Results for bismuth-doped crystals that contain germanium: substitution energy and distance to the site's neighbours

Calculations with r2SCAN in VASP give the substitution energy and distance to the site's neighbours of 12 bismuth-doped crystals that contain germanium, collected in the table.

| crystal | crystal structure | defect | substitution energy (eV) | mean distance to neighbours (Å) |
|---|---|---|---|---|
| SiGeO4 | Cmmm | Bi-doped, cell of 24 atoms | 5.819 | 2.118 |
| ZrGeO4 | I4_1/a | Bi-doped, cell of 24 atoms | 3.938 | 2.097 |
| GeSnO4 | P-42_1m | Bi-doped, cell of 24 atoms | 3.526 | 2.167 |
| SiGe2Sn3N8 | Imm2 | Bi-doped, cell of 28 atoms | 3.431 | 2.292 |
| WGe2 | I4/mmm | Bi-doped, cell of 27 atoms | 2.720 | 2.824 |
| MgGeP2 | I-42d | Bi-doped, cell of 32 atoms | 1.768 | 2.671 |
| SiGe | Imm2 | Bi-doped, cell of 32 atoms | 1.716 | 2.643 |
| Si4Ge5Sn | Cm | Bi-doped, cell of 30 atoms | 1.358 | 2.736 |
| Si7Ge3Sn2 | P3m1 | Bi-doped, cell of 36 atoms | 1.211 | 2.658 |
| Si5GeSn2 | R3m | Bi-doped, cell of 32 atoms | 1.114 | 2.715 |
| Si3Ge3SnC | Pmm2 | Bi-doped, cell of 32 atoms | 0.750 | 2.654 |
| Ge | Pm-3m | Bi-doped, cell of 32 atoms | 0.671 | 2.860 |

A higher substitution energy mostly goes with a smaller distance to the site's neighbours. Bi-doped WGe2 departs from this trend: its substitution energy of 2.720 eV exceeds the 0.750 eV of Bi-doped Si3Ge3SnC, yet its distance to the site's neighbours of 2.824 Å is larger than the 2.654 Å of Bi-doped Si3Ge3SnC. Among these crystals, the substitution energy of Bi-doped SiGeO4 is highest, at 5.819 eV. That of Bi-doped Ge is lowest, at 0.671 eV. All defects are neutral, and their energies refer to atoms exchanged with the pure elements.